For 17 crystals that contain nitrogen we calculated the transverse speed of sound, shear modulus and maximum zone-centre phonon frequency without LO shift with PET-OMat-S, using UPET 0.3.1. The results are collected in the table below.

```
crystal    structure  transverse speed of sound (km/s)  shear modulus (GPa)  max. phonon at Γ, no LO shift (cm⁻¹)
Ta4WN5         P-6m2                               3.7                  204                                607.32
VMoN2           Imm2                               5.2                  208                                639.85
Ti5Al3N8        C2/m                               5.8                  164                                675.58
GaInAsN           Cm                               2.5                   38                                509.93
Nb3AlC2N2         Cm                               4.0                  108                                594.96
SmTi2AlN      P4/mmm                               3.3                   60                                543.53
Ti3Ta2VN6       Amm2                               4.0                  142                                693.72
Y2Sc2InN5         Cm                               4.3                  106                                531.04
Bi3N5           Imm2                               1.7                   27                                557.35
TiTa3N2         P3m1                               2.6                   90                                561.53
Ta5NbC2N4         Cm                               3.7                  170                                754.04
In6PN5            Cm                               2.6                   44                                540.31
Zr4NbN5         Immm                               4.0                  119                                505.45
ZrVN2           Imm2                               4.8                  153                                620.79
In4Sb2PN         R3m                               1.2                    8                                476.77
B4PN3             Pm                               8.6                  240                               1077.14
Hf2TiRuN4       Pmmm                               3.2                  111                                622.90
```

In most rows, a higher shear modulus is paired with a higher maximum zone-centre phonon frequency without LO shift. Treat this as a tendency, not a rule. Zr4NbN5 and Bi3N5 go against this tendency. The shear modulus of Zr4NbN5 (119 GPa) is higher than that of Bi3N5 (27 GPa), yet its maximum zone-centre phonon frequency without LO shift (505.45 cm⁻¹) is lower than the maximum zone-centre phonon frequency without LO shift of Bi3N5 (557.35 cm⁻¹). The highest maximum zone-centre phonon frequency without LO shift in the table belongs to B4PN3, and the lowest maximum zone-centre phonon frequency without LO shift belongs to In4Sb2PN.